# Results for films that contain cobalt, surface energy and mean nearest-neighbour distance

Calculated here with SevenNet-l3i5 in SevenNet 0.13.0: surface energy and mean nearest-neighbour distance of 11 films that contain cobalt, one row per crystal.

| crystal | crystal structure | film | surface energy (J/m²) | mean nearest-neighbour distance (Å) |
|---|---|---|---|---|
| In2CoNi(110) | P4/mmm | 6.6 Å | 0.88 | 2.67 |
| TiCoAuMo(110) | P4mm | 6.7 Å | 1.59 | 2.56 |
| CoCuPt2(110) | Pmmm | 8.6 Å | 1.61 | 2.54 |
| TiCo2Sn(110) | Heusler | 4.3 Å | 1.22 | 2.48 |
| ThCoSi3(100) | I4mm | 8.3 Å | 1.16 | 2.42 |
| FeCo(010) | Cmmm | 15.9 Å | 2.62 | 2.41 |
| Fe2CoPt(001) | Cmcm | 6.1 Å | 2.18 | 2.39 |
| CoGe(100) | C2/m | 5.7 Å | 1.58 | 2.36 |
| CoRuSi2(001) | P2_1 | 9.2 Å | 1.63 | 2.35 |
| CoNiSi4(100) | Pmmn | 3.8 Å | 1.49 | 2.27 |
| CoNi2Si6(11-20) | P-3m1 | 3.8 Å | 1.41 | 2.27 |

Plotted against each other, surface energy and mean nearest-neighbour distance scatter without a clear trend in this set. Averaged over the 3 crystals that contain nickel, the surface energy is 1.26 J/m². The remaining crystals average 1.70 J/m². The highest surface energy in the table belongs to FeCo(010) (2.62 J/m²), the lowest surface energy to In2CoNi(110) (0.88 J/m²).